# Record of density and volume per atom for crystals that contain tellurium

This entry records the density and volume per atom of 11 crystals that contain tellurium. The values came from PBE+D3(BJ) calculations run in CP2K. The mean atomic mass in the table was not calculated in these runs. It follows from the formula.

```
crystal         structure  density (g/cm³)  mean atomic mass (u)  volume per atom (Å³)
HgTe          zinc blende              7.7                   164                35.593
BiSbTe3               R3m              7.2                   143                32.954
Sb2Te3               C2/c              6.8                   125                30.662
Bi2Sb2Te3Se3         C2/m              7.0                   128                30.463
Bi4Te3S3              R3m              7.4                   131                29.598
Bi2TeSeS              R3m              7.5                   131                29.053
P2Te3              P2_1/c              5.1                    89                28.690
ZnCdTeSe              R3m              5.6                    96                28.645
AgAuTe4              P2/c              8.2                   136                27.573
Zn3CdTeSe3           Pmm2              5.4                    84                25.720
Cu2TeSe              P3m1              6.3                    83                22.038
```

In most cases, a crystal with a larger volume per atom also showed a higher mean atomic mass. Sb2Te3 and AgAuTe4 were one exception. Although Sb2Te3 had the larger volume per atom (30.662 Å³, against 27.573 Å³ for AgAuTe4), its mean atomic mass of 125 u was lower than the 136 u of AgAuTe4. Mean volume per atom: 27.184 Å³ for the 5 crystals that contain selenium, 30.845 Å³ for the others. HgTe came out with the largest volume per atom (35.593 Å³), while Cu2TeSe had the smallest volume per atom (22.038 Å³). The volume per atom of Bi2TeSeS (29.053 Å³) was close to that of ZnCdTeSe (28.645 Å³). Their mean atomic mass still differed clearly, at 131 u against 96 u.